Crystals of space group P4/mmm: calculated formation energy, mean nearest-neighbour distance and Fermi velocity

Using r2SCAN+rVV10 as implemented in VASP 6.6.1, we computed the formation energy, mean nearest-neighbour distance and Fermi velocity of 7 crystals of space group P4/mmm. The table below summarizes these values.

```
crystal  formation energy (eV/atom)  mean nearest-neighbour distance (Å)  mean Fermi velocity (×10⁵ m/s)
CuIr                           0.27                               2.6288                             3.5
NbRuMo2                        0.06                               2.7303                             3.9
YAlAs2                        −0.87                               2.7937                             6.1
NbAu3                         −0.14                               2.8790                             6.4
AlInAs2                       −0.15                               2.7357                             6.4
HfGeN2                        −0.70                               2.2594                             7.5
HfTaC2                        −0.98                               2.2639                             8.6
```

In general, the formation energy is lower where the Fermi velocity is higher, although the trend is not strict. Compare NbAu3 with YAlAs2. The Fermi velocity is higher for NbAu3 (6.4 ×10⁵ m/s against 6.1 ×10⁵ m/s), but the formation energy of NbAu3 is higher (−0.14 eV/atom against −0.87 eV/atom). Among these crystals, CuIr has the highest formation energy at 0.27 eV/atom, while HfTaC2 has the lowest at −0.98 eV/atom.